Using PBEsol in the unnamed plane-wave code, we computed the minimum optical phonon frequency, net spin moment per atom and maximum zone-centre phonon frequency without LO shift of 6 crystals of space group C2/m. The table summarizes what came out.

```
crystal     min. optical phonon at Γ (cm⁻¹)  net moment per atom (μB)  max. phonon at Γ, no LO shift (cm⁻¹)
V3MoO8                               −132.4                       0.3                                 691.9
GdGaO3                                101.0                       1.4                                 648.1
Mg2CuHg3O6                            −34.0                       0.1                                 632.0
Li2FeCoO4                              97.3                       0.1                                 555.6
CoRh                                  125.0                       1.1                                 295.2
TaCo5                                 136.3                       0.8                                 267.7
```

The maximum zone-centre phonon frequency without LO shift spans a range from 267.7 cm⁻¹ for TaCo5 up to 691.9 cm⁻¹ for V3MoO8. Sorting by maximum zone-centre phonon frequency without LO shift and by minimum optical phonon frequency gives broadly opposite orders, since crystals with a higher maximum zone-centre phonon frequency without LO shift tend to have a lower minimum optical phonon frequency.

When GdGaO3 and Mg2CuHg3O6 are compared, the tendency is reversed: GdGaO3 has the higher maximum zone-centre phonon frequency without LO shift, 648.1 cm⁻¹ against 632.0 cm⁻¹, yet its minimum optical phonon frequency is higher, 101.0 cm⁻¹ against −34.0 cm⁻¹. Averaged over the 3 crystals that contain cobalt, the maximum zone-centre phonon frequency without LO shift is 372.8 cm⁻¹, compared with 657.3 cm⁻¹ for the remaining crystals. Check the table for negative phonon frequencies before using a structure. A negative value stands for an imaginary frequency, and so the structure is not stable in this form.